Overview of the calculated maximum atomic spin moment and maximum gap near the Fermi level of gallium-doped crystals

For 9 gallium-doped crystals, the maximum atomic spin moment and maximum gap near the Fermi level were calculated with r2SCAN. The calculations were performed with VASP, and the results are collected in the table. The structures used here were obtained from a previous relaxation with PBEsol.

| crystal | crystal structure | defect | max. spin moment of an atom (μB) | max. gap near the Fermi level (eV) |
|---|---|---|---|---|
| Zr3SiO8 | P-43m | Ga-doped, cell of 48 atoms | 0.05 | 4.509 |
| MnCO3 | R-3c | Ga-doped, cell of 40 atoms | 4.55 | 1.338 |
| SiO2 | P4_12_12 | Ga-doped, cell of 24 atoms | 0.14 | 5.761 |
| Ge3N4 | I-43d | Ga-doped, cell of 28 atoms | 0.07 | 2.269 |
| PbF2 | Immm | Ga-doped, +1.6% biaxial strain in the (110) plane, cell of 24 atoms | 0.44 | 2.338 |
| MgSiN2 | Pna2_1 | Ga-doped, cell of 32 atoms | 0.12 | 4.385 |
| GeC3O8 | C2 | Ga-doped, cell of 24 atoms | 0.17 | 4.873 |
| HfSiO4 | F-43m | Ga-doped, cell of 24 atoms | 0.11 | 5.152 |
| ZrO2 | P4_2/nmc | Ga-doped, cell of 24 atoms | 0.12 | 4.456 |

Within this set, the maximum gaps near the Fermi level and maximum atomic spin moments show no evident correlation. Of the crystals listed, Ga-doped MnCO3 has the largest maximum atomic spin moment (4.55 μB) and Ga-doped Zr3SiO8 the smallest maximum atomic spin moment (0.05 μB).